For 10 crystals that contain molybdenum, the maximum atomic spin moment and mean nearest-neighbour distance were calculated with AM05 in SIESTA and collected in the table below.

```
crystal     structure  max. spin moment of an atom (μB)  mean nearest-neighbour distance (Å)
Ba2NiMoO6       Fm-3m                             1.562                                 2.13
BaSrNiMoO6      F-43m                             1.561                                 2.11
Sr2NiMoO6       Fm-3m                             1.559                                 2.10
CrMoN2         P4/mmm                             2.208                                 2.09
HfTiWMoO8          Pm                             0.900                                 1.98
CoMo        CsCl type                             1.394                                 2.56
Cs2MoBr6        Fm-3m                             1.614                                 2.80
Rb4MoS4         P-43m                             1.383                                 2.77
Cs4MoS4         P-43m                             1.383                                 2.83
Sr2FeMoSe6      Fm-3m                             3.100                                 2.65
```

The maximum atomic spin moment was largest for Sr2FeMoSe6 and smallest for HfTiWMoO8, with values of 3.100 μB and 0.900 μB. Across these crystals, the maximum atomic spin moment and the mean nearest-neighbour distance varied without any clear relation to each other. Of the crystals in the table, 3 contain strontium. Their mean maximum atomic spin moment was 2.073 μB, against 1.492 μB for the others.

These calculations did not show whether all of these crystals can be made, and some of them exist only on paper.